Calculated distance to the site's neighbours and change in volume per atom for arsenic-doped crystals

The table lists distance to the site's neighbours and change in volume per atom for 9 arsenic-doped crystals, calculated with r2SCAN in the unnamed code.

```
crystal     crystal structure                      defect  mean distance to neighbours (Å)  change in volume (%)
BaTe                CsCl type  As-doped, cell of 32 atoms                            3.582                  -0.9
In                     I4/mmm  As-doped, cell of 32 atoms                            3.273                  -0.7
GeTe                      R3m  As-doped, cell of 32 atoms                            2.887                  -1.6
GaIn3GeTe5               Imm2  As-doped, cell of 30 atoms                            2.785                  -1.7
GeSn                 wurtzite  As-doped, cell of 48 atoms                            2.713                   0.3
GaP                  wurtzite  As-doped, cell of 48 atoms                            2.508                   0.9
ZnAg2GeSe4                I-4  As-doped, cell of 32 atoms                            2.479                  -0.2
Si                       C2/m  As-doped, cell of 32 atoms                            2.468                   0.3
ThCoSi3                  I4mm  As-doped, cell of 25 atoms                            2.311                   1.0
```

As-doped BaTe has the largest distance to the site's neighbours (3.582 Å), As-doped ThCoSi3 the smallest distance to the site's neighbours (2.311 Å). On the whole, the change in volume per atom is smaller where the distance to the site's neighbours is larger. Compared with As-doped GaIn3GeTe5, As-doped BaTe has the larger distance to the site's neighbours (3.582 Å against 2.785 Å), yet its change in volume per atom of -0.9 % is larger than the -1.7 % of As-doped GaIn3GeTe5. Although As-doped GaP and As-doped ZnAg2GeSe4 have almost equal distance to the site's neighbours (2.508 Å, 2.479 Å), the change in volume per atom is 0.9 % for As-doped GaP and -0.2 % for As-doped ZnAg2GeSe4.